We used VASP with r2SCAN+D3(BJ) to calculate the shear modulus and formation energy of 19 crystals that contain tellurium. The table shows the values.

| crystal | shear modulus (GPa) | formation energy (eV/atom) |
|---|---|---|
| HfTe2 (CdI2 type) | 20.55 | −0.986 |
| TiTe2 (P6_3/mmc) | 17.48 | −0.719 |
| MoTeS (P6_3mc) | 38.96 | −0.626 |
| Al2TeSe (R3m) | 16.71 | −0.585 |
| Ga2TeSe (R3m) | 16.53 | −0.518 |
| Ga2TeSe (P6_3mc) | 19.27 | −0.516 |
| WTeS (P6_3mc) | 42.13 | −0.469 |
| AlGaIn2Te4 (P3m1) | 14.25 | −0.426 |
| SiTeS (Ima2) | 6.45 | −0.399 |
| Bi2Te2S (R-3m) | 18.99 | −0.356 |
| Sb4TeSe5 (Cm) | 20.90 | −0.256 |
| Sb2TeSe2 (C2/m) | 20.08 | −0.239 |
| GeBiTe3 (P-31m) | 12.57 | −0.188 |
| TeCO (R3m) | 4.81 | −0.126 |
| SbAsTeSe2 (P2/m) | 21.43 | −0.093 |
| ReTeS (P6_3mc) | 26.75 | −0.084 |
| Sb2Te2Se3 (C2/m) | 9.74 | −0.056 |
| SbAsTe3 (C2/m) | 19.63 | −0.044 |
| TeSe (C2) | 13.20 | −0.022 |

The shear modulus ranges from 4.81 GPa for TeCO to 42.13 GPa for WTeS. Across the table, the shear modulus does not predict the formation energy in any clear way. With almost equal shear moduli (20.55 GPa and 20.90 GPa), HfTe2 and Sb4TeSe5 still differ in formation energy: −0.986 eV/atom against −0.256 eV/atom.